### Band gap on the k-point mesh and volume per atom of crystals that contain oxygen

This table summarises the band gap on the k-point mesh and volume per atom of 9 crystals that contain oxygen. The values are not measured but were calculated with PBE+U in VASP. Zero stands for any gap under 0.1 eV. The mean atomic mass given in the table is not a result of the calculations but follows directly from the formula.

<table>
<tr><th>crystal</th><th>mean atomic mass (u)</th><th>gap on the k-point mesh (eV)</th><th>volume per atom (Å³)</th></tr>
<tr><td>Rb2Cr4O7 (Cm)</td><td>37.76</td><td>1.01</td><td>13.27</td></tr>
<tr><td>MnRe2O6 (P4_2/mnm)</td><td>58.15</td><td>0.00</td><td>11.71</td></tr>
<tr><td>KVAlO4 (Cm)</td><td>25.86</td><td>1.82</td><td>16.82</td></tr>
<tr><td>VMnCoO4 (C2/m)</td><td>32.69</td><td>1.59</td><td>12.25</td></tr>
<tr><td>RbMnAgO3 (Pna2_1)</td><td>49.38</td><td>0.29</td><td>16.98</td></tr>
<tr><td>Ca2LaMn3O7 (Pmmm)</td><td>38.14</td><td>0.00</td><td>13.86</td></tr>
<tr><td>Na2FeGeO4 (Pmn2_1)</td><td>29.81</td><td>1.64</td><td>14.15</td></tr>
<tr><td>V2Cu2TeO6 (C2/m)</td><td>41.14</td><td>0.89</td><td>14.23</td></tr>
<tr><td>Sr3VFeO7 (I4mm)</td><td>40.14</td><td>0.00</td><td>13.22</td></tr>
</table>

The table shows a broad inverse tendency: where the band gap on the k-point mesh is larger, the mean atomic mass is usually lower. RbMnAgO3 departs from this tendency. Its band gap on the k-point mesh is larger than that of Ca2LaMn3O7 (0.29 eV against 0.00 eV), yet its mean atomic mass is higher (49.38 u against 38.14 u).